**Computed values for crystals of the CdI2 type that contain selenium: volume per atom, lattice parameter c and density**

For 6 crystals of the CdI2 type that contain selenium I ran PBE+rVV10L calculations in VASP. The table shows the resulting volume per atom, lattice parameter c and density.

```
crystal  volume per atom (Å³)  c (Å)  density (g/cm³)
PtSe2                   20.76  5.016              9.4
TiSe2                   21.71  6.062              5.2
SnSe2                   26.69  6.199              5.7
ZrSe2                   25.59  6.233              5.4
HfSe2                   25.40  6.277              7.3
MoSe2                   20.78  6.695              6.8
```

Of all the entries, MoSe2 comes out with the largest lattice parameter c (6.695 Å), while the smallest lattice parameter c belongs to PtSe2 (5.016 Å). I can't see any clear relation between the lattice parameter c and the volume per atom in this table. If you follow one element down its group, TiSe2 6.062 Å, ZrSe2 6.233 Å, HfSe2 6.277 Å, the lattice parameter c goes up at each step.